### Minimum direct gaps for a set of crystals of three elements

The values in the table below are the minimum direct gaps of 7 crystals of three elements, calculated with optB86b-vdW+U using VASP. I should add that the structures used here had already been relaxed with PBEsol. The mean atomic mass in the table is not a result of the calculations but follows directly from the formula.

```
crystal  structure  minimum direct gap (eV)  mean atomic mass (u)
MnAl2O4     spinel                    3.475                  24.7
TiSe2O6     P2_1/c                    2.897                  33.5
Zn5SeS4      I-4m2                    2.321                  53.4
HfSn2O6      P-3m1                    2.305                  56.9
TaNbO5      P2_1/m                    2.205                  50.6
MnGa2O4     spinel                    2.028                  36.9
Pb5SeS4      I-4m2                    0.563                 124.3
```

MnAl2O4 comes out with the largest minimum direct gap in the table (3.475 eV), and Pb5SeS4 with the smallest minimum direct gap (0.563 eV). The minimum direct gap and the mean atomic mass broadly run against each other here, so that a larger minimum direct gap usually comes with a lower mean atomic mass. An example that does not follow the pattern is Zn5SeS4, whose minimum direct gap of 2.321 eV exceeds the 2.028 eV of MnGa2O4, while the mean atomic mass of Zn5SeS4 (53.4 u) is higher than that of MnGa2O4 (36.9 u).